## Formation energy and volume per atom of crystals of space group Amm2 that contain silicon

Listed below are 9 crystals of space group Amm2 that contain silicon with their formation energy and volume per atom, as obtained from SevenNet-l3i5 calculations in SevenNet. The mean atomic mass listed in the table follows from the formula of each crystal rather than from the computed results. The ability to make all of these crystals is not demonstrated by the calculations. Some exist only on paper.

| crystal | mean atomic mass (u) | formation energy (eV/atom) | volume per atom (Å³) |
|---|---|---|---|
| Zr2HfSiN2 | 69.51 | −1.028 | 17.02 |
| Zr5HfTi4Si6 | 62.16 | −0.855 | 17.55 |
| Hf2Co4SiGe3 | 83.87 | −0.546 | 14.31 |
| TaWSi3Ge | 86.95 | −0.243 | 14.60 |
| SiGe7 | 67.06 | 0.002 | 23.27 |
| Mg14SiAs | 27.70 | 0.009 | 21.93 |
| Mg14SiSb | 30.63 | 0.015 | 22.48 |
| Mg14SiBi | 36.08 | 0.030 | 22.91 |
| SiSn | 73.40 | 0.152 | 27.78 |

For most crystals in the table, a larger volume per atom is accompanied by a higher formation energy. An exception to this tendency is Zr2HfSiN2: its volume per atom is larger than that of Hf2Co4SiGe3 (17.02 Å³ against 14.31 Å³), yet its formation energy is lower (−1.028 eV/atom against −0.546 eV/atom). An additional exception is observed when Zr5HfTi4Si6 is compared with TaWSi3Ge. The volume per atom of Zr5HfTi4Si6 is larger (17.55 Å³ against 14.60 Å³), whereas its formation energy (−0.855 eV/atom) is lower than that of TaWSi3Ge (−0.243 eV/atom). The average volume per atom differs between the 3 crystals that contain hafnium (16.29 Å³) and the rest of the table (22.16 Å³). At the upper end of the range of volume per atom lies SiSn with 27.78 Å³. At the lower end lies Hf2Co4SiGe3 with 14.31 Å³.